The table summarizes the elastic constant C33, maximum zone-centre phonon frequency without LO shift and Debye temperature computed for 16 crystals that contain tin, using the r2SCAN method as implemented in the unnamed plane-wave code.

| crystal | C33 (GPa) | max. phonon at Γ, no LO shift (cm⁻¹) | elastic Debye temperature (K) |
|---|---|---|---|
| RbSn2AsBr2 (P-6m2) | 60 | 158.87 | 166.77 |
| CuAgSn (I4/mmm) | 140 | 175.78 | 179.60 |
| CuAgSn2 (P-3m1) | 121 | 190.58 | 231.09 |
| CuPdSn2 (P-3m1) | 164 | 215.26 | 249.31 |
| MnNiSn (P6_3/mmc) | 146 | 247.41 | 280.22 |
| Cu3Pd3Sn2 (P-6m2) | 242 | 215.50 | 284.24 |
| ZrSn3S8 (R-3m) | 87 | 332.36 | 295.46 |
| Ir3Sn2S2 (R-3m) | 225 | 439.76 | 304.05 |
| ZnCdSn2O4 (P4/mmm) | 186 | 273.86 | 309.18 |
| ZrSnTe (P4/nmm) | 170 | 211.10 | 311.77 |
| Zr2SnC (P6_3/mmc) | 255 | 550.53 | 442.79 |
| ZnSnO3 (R32) | 269 | 674.46 | 446.61 |
| SrSn2PbO6 (P4/mmm) | 314 | 753.50 | 492.52 |
| CaSn2PbO6 (P4/mmm) | 320 | 800.56 | 501.18 |
| Ba2ZrSnO6 (P4/mmm) | 309 | 710.96 | 527.42 |
| MgSnO3 (R-3) | 247 | 639.94 | 573.69 |

A higher Debye temperature is generally accompanied by a higher maximum zone-centre phonon frequency without LO shift, although the trend is not strict. An exception is provided by ZrSnTe and MnNiSn: ZrSnTe has the higher Debye temperature (311.77 K against 280.22 K), yet its maximum zone-centre phonon frequency without LO shift is lower (211.10 cm⁻¹ against 247.41 cm⁻¹). A similar exception is presented by MgSnO3 and SrSn2PbO6. For MgSnO3, a higher Debye temperature was calculated (573.69 K, compared with 492.52 K for SrSn2PbO6), but the maximum zone-centre phonon frequency without LO shift obtained for MgSnO3 (639.94 cm⁻¹) is lower than that of SrSn2PbO6, which amounts to 753.50 cm⁻¹. With 800.56 cm⁻¹, the maximum zone-centre phonon frequency without LO shift of CaSn2PbO6 is the highest in the set. The lowest maximum zone-centre phonon frequency without LO shift, 158.87 cm⁻¹, is calculated for RbSn2AsBr2. For the 6 crystals that contain oxygen, the maximum zone-centre phonon frequency without LO shift averages 642.21 cm⁻¹, against 273.71 cm⁻¹ for all other entries.